The table lists the maximum atomic spin moments of 12 crystals that contain manganese, which I calculated with PBE in VASP. All structures come from an earlier relaxation with PBEsol. The mean atomic mass requires no calculation beyond the formula itself.

| crystal | structure | max. spin moment of an atom (μB) | mean atomic mass (u) |
|---|---|---|---|
| MnRhSb6 | C2/m | 2.1 | 111.1 |
| Mn3In2Re3C2 | P4mm | 2.4 | 97.7 |
| MnZnTe2 | P-3m1 | 4.0 | 93.9 |
| MnFe2Ni6Pt3 | Pmm2 | 3.4 | 92.0 |
| MnSe2 | Pa-3 | 1.2 | 71.0 |
| Mn3Sn | P6_3/mmc | 1.7 | 70.9 |
| MnAg6O4 | P6_3mc | 1.6 | 69.7 |
| MnGa4 | Im-3m | 1.1 | 66.8 |
| MnFeAs | P4/nmm | 3.1 | 61.9 |
| MnFe4Ni5 | P2/m | 2.5 | 57.2 |
| LiMnAs | P4/nmm | 1.7 | 45.6 |
| Mn3CoO4 | R-3m | 4.2 | 36.0 |

In this table I see no clear relation between the mean atomic mass and the maximum atomic spin moment. The largest maximum atomic spin moment I found is that of Mn3CoO4 (4.2 μB). The smallest maximum atomic spin moment is that of MnGa4 (1.1 μB).